Mean nearest-neighbour distance and Debye temperature in a set of crystals of space group Cmmm

This brief collects calculated values of mean nearest-neighbour distance and Debye temperature for 17 crystals of space group Cmmm. All calculations were done with SevenNet-l3i5 in SevenNet.

| crystal | mean nearest-neighbour distance (Å) | elastic Debye temperature (K) |
|---|---|---|
| Hf2SiGeO8 | 1.88 | 595.2 |
| TiTeO4 | 2.02 | 545.5 |
| Mn2GaB2 | 2.02 | 551.0 |
| Mn2InB2 | 2.10 | 424.7 |
| HfTeO4 | 2.12 | 421.8 |
| Sr4TiRuO8 | 2.13 | 466.6 |
| ZrTeO4 | 2.15 | 466.4 |
| Sc2AlInN4 | 2.18 | 692.9 |
| Sr4MgZnN4 | 2.19 | 327.8 |
| Ba3Ru2SnO9 | 2.21 | 450.8 |
| Sc2GaInN4 | 2.22 | 613.5 |
| BaSrHf2O6 | 2.24 | 469.9 |
| Hf2AlB2 | 2.24 | 421.2 |
| Cd3SnS4 | 2.76 | 238.6 |
| TaW | 2.79 | 238.2 |
| Pb4TeSe3 | 3.12 | 170.9 |
| Cs2Rb3KBr6 | 3.63 | 125.0 |

The Debye temperature ranges from 125.0 K for Cs2Rb3KBr6 to 692.9 K for Sc2AlInN4. On the whole, the Debye temperature and the mean nearest-neighbour distance move in opposite directions: a higher Debye temperature mostly goes with a smaller mean nearest-neighbour distance. The trend does not hold for Sc2GaInN4 and Mn2InB2. Although Sc2GaInN4 has a higher Debye temperature (613.5 K versus 424.7 K), its mean nearest-neighbour distance is larger, at 2.22 Å compared with 2.10 Å. In the series TiTeO4 545.5 K, ZrTeO4 466.4 K, HfTeO4 421.8 K, only one element changes, moving down its group, and the Debye temperature falls at each step. The 3 crystals that contain indium have a mean Debye temperature of 577.0 K, while the others have a mean of 392.1 K.